## Calculated values of minimum direct gaps for crystals that contain gallium

For 10 crystals that contain gallium I calculated the minimum direct gaps with PBE+D4, running the calculations in CP2K. The results are in the table that follows. The geometries were fixed in advance by a relaxation with PBEsol, and these calculations used them as they were. I did not calculate the mean atomic mass. It comes directly from the chemical formula.

```json
[
  {"crystal": "ZnGa2Te4", "structure": "I-4", "minimum direct gap (eV)": 1.348, "mean atomic mass (u)": 102.18},
  {"crystal": "AlGa2P3", "structure": "I-4m2", "minimum direct gap (eV)": 1.808, "mean atomic mass (u)": 43.23},
  {"crystal": "ZnAlGaO4", "structure": "Imma", "minimum direct gap (eV)": 3.278, "mean atomic mass (u)": 32.30},
  {"crystal": "Ga2O3", "structure": "Cmcm", "minimum direct gap (eV)": 1.486, "mean atomic mass (u)": 37.49},
  {"crystal": "GaAlN2", "structure": "R3m", "minimum direct gap (eV)": 2.738, "mean atomic mass (u)": 31.18},
  {"crystal": "AlGaIn2N4", "structure": "P2_1", "minimum direct gap (eV)": 0.832, "mean atomic mass (u)": 47.80},
  {"crystal": "Ga2O3", "structure": "R-3c", "minimum direct gap (eV)": 2.928, "mean atomic mass (u)": 37.49},
  {"crystal": "GaAs", "structure": "wurtzite", "minimum direct gap (eV)": 0.358, "mean atomic mass (u)": 72.32},
  {"crystal": "Ga2Cu2SeS3", "structure": "C2", "minimum direct gap (eV)": 0.519, "mean atomic mass (u)": 55.21},
  {"crystal": "GaN", "structure": "wurtzite", "minimum direct gap (eV)": 1.912, "mean atomic mass (u)": 41.87}
]
```

The minimum direct gap ranges from 0.358 eV for GaAs to 3.278 eV for ZnAlGaO4. Crystals with a higher mean atomic mass mostly have a smaller minimum direct gap. Compare ZnGa2Te4 with Ga2Cu2SeS3. Although ZnGa2Te4 has the higher mean atomic mass, 102.18 u against 55.21 u, its minimum direct gap of 1.348 eV is larger than that of Ga2Cu2SeS3, 0.519 eV.